The volume per atom and elastic constant C11 of crystals of three elements from calculation

Below are the volume per atom and elastic constant C11 of 11 crystals of three elements, all calculated with r2SCAN+SOC using the unnamed code.

```
crystal                volume per atom (Å³)  C11 (GPa)
PdMoSi2 (P4/mmm)                     13.903     248.26
In4PN3 (P-43m)                       17.821     150.36
VRuSb (half-Heusler)                 18.066     255.38
TaRuSb (half-Heusler)                19.413     291.94
NbRuSb (half-Heusler)                19.495     281.03
Ga7Sb3P4 (R3)                        23.536     138.60
Ga7Sb3As4 (R3)                       25.191     124.39
AlIn2Sb3 (P-3m1)                     26.648      79.39
Sr3BiN (Pm-3m)                       28.484     101.42
Sr3BiP (Pm-3m)                       38.245      84.93
Sr3BiAs (Pm-3m)                      40.247      80.77
```

The elastic constant C11 is highest for TaRuSb (291.94 GPa) and lowest for AlIn2Sb3 (79.39 GPa). The elastic constant C11 and the volume per atom tend to move in opposite directions in this set. Against this trend, TaRuSb has a volume per atom of 19.413 Å³, which is larger than the 13.903 Å³ of PdMoSi2, although its elastic constant C11 of 291.94 GPa is higher than the 248.26 GPa of PdMoSi2. Although AlIn2Sb3 and Sr3BiAs match closely in elastic constant C11 (79.39 GPa against 80.77 GPa), their volume per atom is clearly different (26.648 Å³ against 40.247 Å³).